Below are 7 films with (110) faces. For each one, the table gives density of states near the Fermi level and surface energy. The values come from PBE calculations in GPAW.

```
crystal         crystal structure    film  DOS within 0.2 eV of the Fermi level (states/eV per atom)  surface energy (J/m²)
CdCu2(110)                 I4/mmm   8.7 Å                                                        0.3                   0.96
BaSi2(110)               I4_1/amd   5.0 Å                                                        0.3                   0.48
Sr2SnBiP2(110)               P4mm   9.4 Å                                                        0.4                   0.36
LiInAg2(110)              Heusler   4.7 Å                                                        0.6                   0.66
TiNiCu(110)                  I4mm   6.6 Å                                                        0.8                   1.73
TaW(110)                CsCl type  13.8 Å                                                        0.8                   2.87
Fe2CoCu(110)                 Pmmm   4.2 Å                                                        1.2                   1.91
```

Sort the crystals by density of states near the Fermi level. The surface energy then mostly rises along the list. So a higher density of states near the Fermi level tends to go with a higher surface energy. Sr2SnBiP2(110) and CdCu2(110) are one exception. The density of states near the Fermi level of Sr2SnBiP2(110) is higher (0.4 states/eV per atom against 0.3 states/eV per atom). But its surface energy is lower (0.36 J/m² against 0.96 J/m²).